### Calculated volume per atom and minimum direct gap of crystals that contain gallium

This table collects calculated volume per atom and minimum direct gap for 11 crystals that contain gallium, obtained with rev-vdW-DF2 in VASP.

```
crystal       structure  volume per atom (Å³)  minimum direct gap (eV)
GaB3AsN3             Cm                12.142                      0.4
Ga2PBr              R3m                26.586                      1.5
GaTlBr2Cl2         C2/m                27.084                      1.9
Ga2AsBr           P-6m2                31.394                      0.2
GaB7P8             Pmm2                16.940                      0.6
GaAs        zinc blende                23.337                      0.2
Sc3GaN4            Pmmm                10.973                      0.5
Ga2NCl            P-6m2                20.378                      0.6
GaAsP2Se6          P2_1                24.689                      0.6
Ga2NCl           Pmn2_1                17.791                      1.7
AlGaSbP            Pmm2                24.831                      0.3
```

The largest volume per atom in the table belongs to Ga2AsBr (31.394 Å³), the smallest to Sc3GaN4 (10.973 Å³). Across the table, knowing the minimum direct gap of a crystal says little about its volume per atom. The mean volume per atom is 15.321 Å³ among the 4 crystals that contain nitrogen and 24.980 Å³ among the others.